Below are 11 crystals of two elements. For each, the table gives mean nearest-neighbour distance and minimum optical phonon frequency as calculated with GFN1-xTB in tblite 0.8.0.

```
crystal  structure  mean nearest-neighbour distance (Å)  min. optical phonon at Γ (cm⁻¹)
SiGe2        P-3m1                               2.4668                             54.6
BP        P6_3/mmc                               1.8630                           −260.1
VN       NiAs type                               2.0158                            192.3
Si3Sn5       P-43m                               2.6390                            −25.1
Ge2C         P-3m1                               2.0892                             38.7
GeC11        P-6m2                               1.5555                           −934.4
V2C          Fd-3m                               2.0529                            134.7
SiGe3         R-3m                               2.4791                             45.6
SiGe          Ama2                               2.4476                             59.1
Ge7Sn        P-43m                               2.5221                             51.6
Si3Sn2          Cm                               2.4736                             14.4
```

In this table, mean nearest-neighbour distance and minimum optical phonon frequency show no clear relation. Some frequencies below may be negative. These are imaginary frequencies, and they mean the structure is not stable in this form.